# Point defects in crystals that contain tellurium: outward shift of the neighbours and maximum shift of a host atom

We calculated the outward shift of the neighbours and maximum shift of a host atom of 16 point defects in crystals that contain tellurium with PBE. The runs were done in VASP. The table shows the results.

```
crystal      crystal structure                                                                       defect  mean outward shift of neighbours (Å)  max. shift of a host atom (Å)
FeTeSe                  Pmn2_1                                                 Fe vacancy, cell of 23 atoms                                   0.0                           0.14
Ce2TeS2                  P-3m1                                                 Te vacancy, cell of 29 atoms                                   0.2                           0.25
Zn3TeSeS                  P3m1                          Zn vacancy (next to 1 S and 3 Te), cell of 23 atoms                                  -0.2                           0.23
LaTe3                        –                            Te vacancy (6-fold site), sheet, cell of 31 atoms                                   0.0                           0.08
AgInTe2                    R3m                         Te vacancy (next to 1 Ag and 3 In), cell of 27 atoms                                  -0.3                           0.53
Hf3Te3Se2S                   –                            Te vacancy (site 2 of 3), sheet, cell of 26 atoms                                   0.3                           0.32
MgTe                 rock salt                                                 Te vacancy, cell of 53 atoms                                   0.2                           0.16
Cd3TeSeS                  Imm2                                           Te-on-S antisite, cell of 30 atoms                                   0.2                           0.25
LaLuTe6                      –                  Te vacancy (next to 2 Lu and 4 Te), sheet, cell of 31 atoms                                   0.0                           0.15
Cd8Te6SeS                 Pmm2                         Cd vacancy (next to 2 Se and 2 Te), cell of 31 atoms                                  -0.2                           0.30
Sb2As2Te5Se                 Cm                                  As vacancy (next to 6 Te), cell of 29 atoms                                   0.2                           0.38
Pt3Te5Se                    R3                            Pt-on-Te antisite (site 1 of 3), cell of 36 atoms                                  -0.1                           0.33
Sb4Te3Se3                   Pm                            Te-on-Sb antisite (site 3 of 4), cell of 30 atoms                                   0.0                           0.19
Sn4Te2SeS                 P2/m  S-on-Se antisite, −1.5% biaxial strain in the (001) plane, cell of 32 atoms                                  -0.1                           0.08
Ba2TeO                    C2/m     Te vacancy, +0.75% biaxial strain in the (11-20) plane, cell of 35 atoms                                   0.0                           0.18
BiSbTe2Se                    –                                          Bi vacancy, sheet, cell of 34 atoms                                  -0.2                           0.58
```

Split the table into the 3 crystals that contain antimony and the rest. The mean maximum shift of a host atom is 0.38 Å for the first group and 0.23 Å for the second. The maximum shift of a host atom varies without a clear pattern as the outward shift of the neighbours changes.